# Calculated mean nearest-neighbour distance and surface energy of films that contain silver

Listed below are the mean nearest-neighbour distance and surface energy of 14 films that contain silver. All values were obtained from PET-OMat-S+D3(BJ) calculations in UPET.

```
crystal          crystal structure    film  mean nearest-neighbour distance (Å)  surface energy (J/m²)
Ag2Te(001)                  P2_1/c  11.4 Å                                2.776                  0.739
Ag2O(111)                    Pn-3m   8.1 Å                                2.069                  0.737
Ag4WO4(110)                 I4/mmm   9.9 Å                                2.099                  0.719
GaInAg2Se4(100)                I-4  15.0 Å                                2.479                  0.718
Ag2S(100)                     Cmcm   7.0 Å                                2.452                  0.677
AgGaS2(110)                  I-42d   5.9 Å                                2.294                  0.602
Ag2CO3(001)                 P2_1/m   9.8 Å                                1.577                  0.569
LiAg3Cl4(100)                 C2/m  12.8 Å                                2.567                  0.491
InAgS2(110)                  I-42d   4.1 Å                                2.438                  0.488
AgAuS(100)                    Cmcm   4.5 Å                                2.357                  0.473
InAgSe2(110)                 I-42d   6.4 Å                                2.574                  0.457
InAgAsI(11-20)                 R3m   8.6 Å                                2.623                  0.414
AgBiS2(11-20)                 R-3m   8.3 Å                                2.416                  0.376
TaAgS3(001)                   Pnma   6.1 Å                                2.367                  0.308
```

With 0.739 J/m², the surface energy of Ag2Te(001) is the highest in the set. With 0.308 J/m², that of TaAgS3(001) is the lowest. Sorting the crystals by mean nearest-neighbour distance does not produce any clear ordering in surface energy. A mean surface energy of 0.675 J/m² is found for the 3 crystals that contain oxygen, and one of 0.522 J/m² for the rest.